## The density and volume per atom of crystals of space group R-3m

The table lists the density and volume per atom of 6 crystals of space group R-3m, calculated with BLYP in VASP. Of the listed quantities, the mean atomic mass is the one that does not depend on the calculations, since the formula determines it.

```
crystal	mean atomic mass (u)	density (g/cm³)	volume per atom (Å³)
PdPt	150.8	15.2	16.5
CuAu	130.3	13.0	16.6
Te	127.6	5.9	36.0
CoO	37.5	6.3	9.9
B	10.8	2.4	7.4
Li	6.9	0.6	19.9
```

Sorting the crystals by density leaves the volume per atom without any clear order, so the two appear unrelated in this set. We use the relation density = mean atomic mass / volume per atom. For masses in u and volumes in Å³, the result is multiplied by 1.6605 to obtain g/cm³. No crystal in the table has a volume per atom above that of Te, which is 36.0 Å³, and none has one below that of B, which is 7.4 Å³.